We calculated the maximum shift of a host atom and outward shift of the neighbours of 16 point defects in crystals that contain antimony with PET-OMat-S, using UPET. The results are given in the table.

| crystal | crystal structure | defect | max. shift of a host atom (Å) | mean outward shift of neighbours (Å) |
|---|---|---|---|---|
| InBi2SbTe6 | – | Sb-on-Te antisite (next to 2 Bi and 1 Sb), sheet, cell of 20 atoms | 0.838 | -0.184 |
| GeSb2Te3Se | – | Ge vacancy, sheet, cell of 27 atoms | 0.531 | 0.076 |
| Ga3SbAs2 | P3m1 | As vacancy (site 1 of 4), cell of 47 atoms | 0.421 | -0.167 |
| Al3SbP2 | Cc | Sb-on-Al antisite (site 1 of 3), cell of 36 atoms | 0.395 | 0.240 |
| GaIn2SbP2 | P3m1 | P vacancy (next to 1 Ga and 3 In), cell of 23 atoms | 0.279 | -0.241 |
| In4AgSbSe8 | R3m | Sb-on-In antisite (4-fold site), cell of 28 atoms | 0.272 | 0.087 |
| Al3SbAsP | P3m1 | Al vacancy (next to 1 As and 3 Sb), cell of 23 atoms | 0.270 | -0.259 |
| Ga4InSb5 | R3m | Ga-on-Sb antisite (site 5 of 5), cell of 30 atoms | 0.256 | -0.177 |
| AlSb | wurtzite | Al vacancy, +1% biaxial strain in the (0001) plane, cell of 35 atoms | 0.231 | -0.177 |
| Ga5SbAs2P2 | R3m | Ga vacancy (next to 4 P), cell of 29 atoms | 0.218 | -0.033 |
| MnSbSe2I | C2/m | Mn vacancy (next to 4 I and 2 Se), cell of 29 atoms | 0.193 | 0.060 |
| Al2GaInSb4 | P3m1 | In-on-Ga antisite, cell of 32 atoms | 0.156 | 0.109 |
| Ga4SbAs3 | P-43m | Ga-on-As antisite, cell of 32 atoms | 0.129 | -0.017 |
| BiSb3Te4Se2 | – | Sb-on-Se antisite (next to 1 Bi and 5 Sb), sheet, cell of 20 atoms | 0.116 | 0.026 |
| Ag3Sb | Pmmn | Sb vacancy, cell of 31 atoms | 0.111 | -0.076 |
| GdYSb2 | R-3m | Y vacancy, cell of 27 atoms | 0.028 | -0.024 |

Across the table, the maximum shift of a host atom does not predict the outward shift of the neighbours in any clear way. Crystals that contain tellurium (3 of them) have a mean maximum shift of a host atom of 0.495 Å, compared with 0.228 Å for the others. The maximum shift of a host atom ranges from 0.028 Å for the Y vacancy in GdYSb2 to 0.838 Å for the Sb-on-Te antisite in InBi2SbTe6.